# Crystals that contain yttrium: volume per atom and bulk modulus

Below are volume per atom and bulk modulus of 20 crystals that contain yttrium. The values come from MACE-MPA-0 calculations run in MACE.

| crystal | structure | volume per atom (Å³) | bulk modulus (GPa) |
|---|---|---|---|
| YSc2Ga2N5 | R-3m | 11.35 | 182.1 |
| YSc2Ga4InN8 | I-4m2 | 13.79 | 111.1 |
| YAl2Cu3O6 | C2/m | 11.88 | 139.7 |
| Y2MnCrO6 | P-6m2 | 12.97 | 155.9 |
| Y2ScInN4 | Cm | 13.54 | 154.9 |
| Y2Se2S | P-6m2 | 30.37 | 47.4 |
| LaYRu6B4 | P6/mmm | 13.68 | 179.6 |
| YTaO4 | Pbcn | 13.09 | 169.1 |
| YSc2InN4 | I4/mmm | 12.71 | 184.5 |
| Y3C2I | P-3m1 | 21.45 | 78.4 |
| Y4Hf2TiSnO14 | C2/m | 12.90 | 186.6 |
| LuYCu6 | R-3m | 16.97 | 79.3 |
| LaYAl2O6 | R-3 | 10.79 | 188.4 |
| YTaO4 | Cmmm | 13.59 | 170.9 |
| Y3Ag2 | P4/mbm | 26.55 | 48.9 |
| Y2O3 | P-3m1 | 13.86 | 143.1 |
| LaYAl2O6 | R3 | 12.04 | 152.6 |
| YAuO2 | R-3m | 17.08 | 117.8 |
| YSc2In2N5 | Cm | 12.77 | 164.7 |
| Y2Sc4AlInN8 | Fmmm | 12.15 | 182.1 |

As a rule, the volume per atom is smaller in crystals whose bulk modulus is higher. Compare LaYRu6B4 and YAl2Cu3O6: bulk modulus is 179.6 GPa and 139.7 GPa, volume per atom is 13.68 Å³ and 11.88 Å³. So LaYRu6B4 has the higher bulk modulus but the larger volume per atom. Bulk modulus is highest for LaYAl2O6 (R-3), at 188.4 GPa, and lowest for Y2Se2S, at 47.4 GPa.